Each row of the table is one of 7 crystals of space group Pmm2, and the columns give the Drude plasma energy, lattice parameter b, maximum atomic spin moment and lattice parameter c. These numbers were not measured but calculated, with PBE in VASP 6.6.1.

| crystal | Drude plasma energy (eV) | b (Å) | max. spin moment of an atom (μB) | c (Å) |
|---|---|---|---|---|
| FeCoPd2 | 5.504 | 4.350 | 3.0 | 4.64 |
| Co2NiIr | 4.984 | 4.138 | 1.8 | 4.44 |
| Co2NiRh | 5.148 | 4.135 | 1.8 | 4.42 |
| Co2NiRu | 4.699 | 4.115 | 1.7 | 4.46 |
| CoNiPt2 | 5.694 | 3.745 | 1.9 | 5.36 |
| NiCu2Pt | 4.938 | 3.653 | 0.2 | 5.24 |
| Fe2CoNi | 5.604 | 3.587 | 2.6 | 5.08 |

Comparing any two crystals in the table, the one with the larger maximum atomic spin moment will usually have the higher Drude plasma energy too. This is a general pattern rather than a rule without exceptions. One exception is given by FeCoPd2 and CoNiPt2, with values of maximum atomic spin moment of 3.0 μB and 1.9 μB and values of Drude plasma energy of 5.504 eV and 5.694 eV. Here the crystal with the larger maximum atomic spin moment, FeCoPd2, has the lower Drude plasma energy. Among these crystals, the Drude plasma energy is highest for CoNiPt2, where it reaches 5.694 eV. It is lowest for Co2NiRu, at 4.699 eV.